The mean nearest-neighbour distance, surface energy, work function and density of states near the Fermi level of 8 films with (0001) faces are given in the table below. None of these values is measured: each was calculated with r2SCAN in the unnamed code.

```
crystal,crystal structure,film,mean nearest-neighbour distance (Å),surface energy (J/m²),work function (eV),DOS within 0.2 eV of the Fermi level (states/eV per atom)
Co(0001),hcp,13.9 Å,2.43,2.3,4.98,0.722
Al4CoIr2(0001),R-3m,13.3 Å,2.48,1.6,4.51,0.506
Cu3Sn(0001),P6_3/mmc,4.3 Å,2.58,1.0,4.46,0.501
Os(0001),hcp,13.0 Å,2.63,3.2,5.38,0.646
Ti(0001),hcp,9.2 Å,2.73,2.2,4.56,1.588
BaMo3Te3(0001),P6_3/m,9.1 Å,2.80,0.7,3.33,0.386
InAuSn(0001),R-3m,15.3 Å,2.85,0.4,4.27,0.400
Ag(0001),P6_3/mmc,7.1 Å,2.89,0.9,4.42,0.283
```

- Ti(0001) comes out with the highest density of states near the Fermi level in the table, 1.588 states/eV per atom, whilst Ag(0001) has the lowest density of states near the Fermi level, 0.283 states/eV per atom.
- There is a general tendency for the density of states near the Fermi level to be higher where the work function is larger.
- Os(0001) and Ti(0001) are a case where the tendency fails, since Os(0001) has the larger work function (5.38 eV compared with 4.56 eV) but a density of states near the Fermi level that is lower (0.646 states/eV per atom compared with 1.588 states/eV per atom).
- With nearly equal work function, 4.51 eV for Al4CoIr2(0001) and 4.56 eV for Ti(0001), the two crystals still have a clearly different density of states near the Fermi level, 0.506 states/eV per atom and 1.588 states/eV per atom.